For this screening we calculated the density and volume per atom of 11 crystals that contain titanium using revPBE as implemented in the unnamed code, and the results are collected in the table. Unlike the other columns, the mean atomic mass is taken straight from the formula. Measured volumes are usually slightly smaller than those from revPBE, so measured densities tend to be slightly higher. The calculations cover every crystal listed, but they don't show whether each one can be made, and some exist only on paper so far.

```
crystal             structure  density (g/cm³)  volume per atom (Å³)  mean atomic mass (u)
TiSi2                fluorite            3.229                17.833                    35
TiW2                     Cmmm           14.116                16.294                   139
Ti3W3SiGe2              P-62m           10.116                15.841                    96
Ti3Mo3SiGe2             P-62m            7.054                15.819                    67
Ti3Ni3SiGe2             P-62m            6.516                13.961                    55
Ti3Co3SiGe2             P-62m            6.650                13.699                    55
LaTiO3       cubic perovskite            6.194                12.587                    47
TiInO3       cubic perovskite            5.720                12.232                    42
TiGaO3       cubic perovskite            4.651                11.823                    33
TiO2                 P4_2/mnm            4.078                10.840                    27
TiN                 rock salt            5.291                 9.709                    31
```

The highest density belongs to TiW2 and the lowest density to TiSi2, with 14.116 g/cm³ and 3.229 g/cm³ respectively. The density and the mean atomic mass follow each other fairly well. A higher density usually means a higher mean atomic mass.

Not every crystal fits, though. TiN has a density of 5.291 g/cm³ against 3.229 g/cm³ for TiSi2, but its mean atomic mass, at 31 u, is lower than the 35 u of TiSi2. TiSi2 is the less dense of the two even though its atoms are heavier. The reason is that they take up more room, with a volume per atom of 17.833 Å³ against 9.709 Å³ for TiN.